Computed maximum zone-centre phonon frequency without LO shift and lattice parameter a for a set of crystals of space group P3m1 that contain tellurium

Listed below are 10 crystals of space group P3m1 that contain tellurium with their maximum zone-centre phonon frequency without LO shift and lattice parameter a, as obtained from PBEsol calculations in ABINIT 10.8.3. Unlike the other columns, the mean atomic mass is determined by the composition alone and does not come from the calculations.

```
crystal,"max. phonon at Γ, no LO shift (cm⁻¹)",mean atomic mass (u),a (Å)
CdHgTeSe,173.9,129.89,4.47
ZnBeTeSe,515.8,70.24,3.97
LiInTe2,372.9,94.24,4.51
MgZn2TeS2,338.2,57.80,4.04
HgZnTe2,174.3,130.29,4.44
Zn2HgTeS2,318.7,87.18,4.08
CdSnTeSe,155.2,109.42,4.88
MgZnTe2,261.8,86.22,4.40
ZnCdTe2,174.1,108.25,4.42
Zn2CdTeS2,317.3,72.48,4.07
```

At the upper end of the range of lattice parameter a lies CdSnTeSe with 4.88 Å. At the lower end lies ZnBeTeSe with 3.97 Å. The lattice parameter a and the mean atomic mass largely increase together: the higher the mean atomic mass, the larger the lattice parameter a in most cases. Against this tendency, the lattice parameter a of HgZnTe2 (4.44 Å) is smaller than that of LiInTe2 (4.51 Å), even though the mean atomic mass of HgZnTe2 (130.29 u) is higher than that of LiInTe2 (94.24 u). The average lattice parameter a differs between the 7 crystals that contain zinc (4.20 Å) and the rest of the table (4.62 Å).